Listed below are the density and minimum direct gap of 7 crystals that contain tellurium, as obtained from calculations at the r2SCAN level with VASP.

| crystal | density (g/cm³) | minimum direct gap (eV) |
|---|---|---|
| LaCuTeO (P4/nmm) | 7.029 | 1.512 |
| MgPb2TeSe2 (I4/mmm) | 7.059 | 1.390 |
| Cd8Te7Se (Pmm2) | 5.644 | 1.024 |
| Zn2Cd2Te2SeS (Pmm2) | 5.397 | 0.965 |
| Cd5HgTe6 (Cm) | 5.990 | 0.828 |
| Cd7Te5Se2 (R3m) | 5.624 | 0.717 |
| Li2GeTe3 (Imm2) | 4.282 | 0.255 |

With a density of 7.059 g/cm³, MgPb2TeSe2 stands at the top of the set. Li2GeTe3 stands at the bottom, with 4.282 g/cm³. The data suggest a general tendency: where the density is higher, the minimum direct gap is usually larger too. One departure from the trend concerns MgPb2TeSe2 and LaCuTeO. With 7.059 g/cm³ against 7.029 g/cm³, MgPb2TeSe2 has the higher density, but its minimum direct gap (1.390 eV) is smaller than that of LaCuTeO (1.512 eV).